Calculated bulk modulus and density of crystals that contain niobium

The table lists the bulk modulus and density of 19 crystals that contain niobium, all calculated with SevenNet-0 in SevenNet 0.13.0.

```
crystal                 bulk modulus (GPa)  density (g/cm³)
Nb2S5 (I4/mmm)                       67.63            2.380
Y3NbO7 (Cmmm)                       150.08            5.117
NbZn3 (Cu3Au type)                  133.02            7.804
ZrHfTiNbSi4 (Pm)                    151.49            6.621
Ba4ZrHfNb2O12 (P4/mmm)              153.30            6.724
ZrHfTa2Nb2V2C8 (R3m)                280.57            9.480
TaNb2Al7Co2 (Cm)                    157.13            6.139
ZrNbSi2O8 (I-4m2)                   187.91            4.581
Zr2TiNbSi4 (Pm)                     149.81            5.469
Nb4Co7Ge6 (Im-3m)                   199.37            8.854
NbSO (Cmmm)                         165.83            4.947
TaNbMoP3 (R3)                       186.27            8.245
TaNbAs2P2 (Cm)                      141.62            7.680
NbPO4 (Cmcm)                        103.78            4.494
LiSc2NbO6 (Pm)                       73.36            3.350
Y4NbBi2SbSe14 (C2/m)                 50.80            5.547
NbN (WC type)                       316.39            8.006
Ta2Nb3C2N3 (Amm2)                   286.15           10.345
Ta2NbSi6 (C222)                     168.99            7.815
```

Of all entries, NbN shows the highest bulk modulus and Y4NbBi2SbSe14 the lowest bulk modulus. As a rule, though not without exceptions, a higher bulk modulus goes with a higher density in this table.

The tendency does not hold for ZrNbSi2O8 and NbZn3. The bulk modulus of ZrNbSi2O8 is higher (187.91 GPa against 133.02 GPa), but its density is lower (4.581 g/cm³ against 7.804 g/cm³). The bulk modulus hardly separates ZrNbSi2O8 from TaNbMoP3 (187.91 GPa against 186.27 GPa). Their densities, 4.581 g/cm³ and 8.245 g/cm³, differ clearly. These results say nothing about whether each crystal can be made, and some of the crystals exist only on paper.